This table covers 6 crystals of two elements. It gives their band gap and effective hole mass, calculated with revTPSS. The program was VASP. A relaxation with PBE preceded these calculations. Mean atomic mass comes from the chemical formula alone, not from the calculations.

| crystal | structure | band gap (eV) | mean atomic mass (u) | hole mass (mₑ) |
|---|---|---|---|---|
| Si9Ge5 | R3m | 0.42 | 44.0 | 0.158 |
| Si9Ge5 | Cm | 0.51 | 44.0 | 0.172 |
| Cs2Te3 | Cmc2_1 | 0.63 | 129.7 | 1.135 |
| MnO2 | Pnma | 1.11 | 29.0 | 1.919 |
| ZrO2 | Pnma | 4.14 | 41.1 | 2.038 |
| Cs2Se3 | Cmc2_1 | 0.94 | 100.5 | 2.729 |

The band gap and the effective hole mass tend to rise together. A larger band gap usually comes with a larger effective hole mass. An exception: MnO2 has a larger band gap than Cs2Se3 (1.11 eV against 0.94 eV). Its effective hole mass is smaller all the same (1.919 mₑ against 2.729 mₑ). The effective hole mass is largest for Cs2Se3, 2.729 mₑ, and smallest for Si9Ge5 (R3m), 0.158 mₑ.